## Maximum gap near the Fermi level and maximum atomic spin moment for point defects in crystals that contain oxygen

The maximum gap near the Fermi level and maximum atomic spin moment below were calculated for 15 point defects in crystals that contain oxygen with PBEsol+D3(BJ), using SIESTA. The structures used here were relaxed with PBE in advance.

| crystal | crystal structure | defect | max. gap near the Fermi level (eV) | max. spin moment of an atom (μB) |
|---|---|---|---|---|
| RbClO3 | R3m | Rb vacancy, cell of 34 atoms | 5.25 | 0.048 |
| Rb3AuO2 | R-3c | Rb vacancy, cell of 23 atoms | 1.89 | 0.103 |
| Si2SnO6 | C2 | Al-doped, cell of 36 atoms | 3.08 | 0.146 |
| Al2Ga2SiO8 | Cm | Zn-doped, cell of 26 atoms | 2.89 | 0.195 |
| LaLuSO2 | P3m1 | Ca-doped, +1.5% biaxial strain in the (0001) plane, cell of 35 atoms | 2.57 | 0.199 |
| MgZnGe2O6 | R3 | Mg vacancy, cell of 39 atoms | 2.61 | 0.202 |
| MgZn3O4 | Pm | Mg vacancy, cell of 31 atoms | 1.44 | 0.296 |
| MgZnO2 | P3m1 | 11.1% Ag | 1.20 | 0.312 |
| SiO2 | C2 | B-doped, cell of 24 atoms | 5.60 | 0.456 |
| Al2O3 | C2/m | Al vacancy (6-fold site), cell of 29 atoms | 4.46 | 0.523 |
| AlGaO3 | C2/m | 5.56% N | 2.24 | 0.532 |
| NaCNO | R3m | N vacancy, cell of 31 atoms | 4.26 | 0.633 |
| SnO2 | P4_2/mnm | Sn vacancy, cell of 23 atoms | 0.65 | 0.649 |
| Li4SiO4 | P-1 | N-doped, cell of 36 atoms | 3.44 | 0.651 |
| GeSnO4 | Cmmm | N-doped, cell of 24 atoms | 0.41 | 0.702 |

Here maximum atomic spin moment says little about maximum gap near the Fermi level. For the Al vacancy in Al2O3 and AlGaO3 with 5.56% N, maximum atomic spin moment is nearly equal (0.523 μB against 0.532 μB), while maximum gap near the Fermi level differs clearly (4.46 eV against 2.24 eV).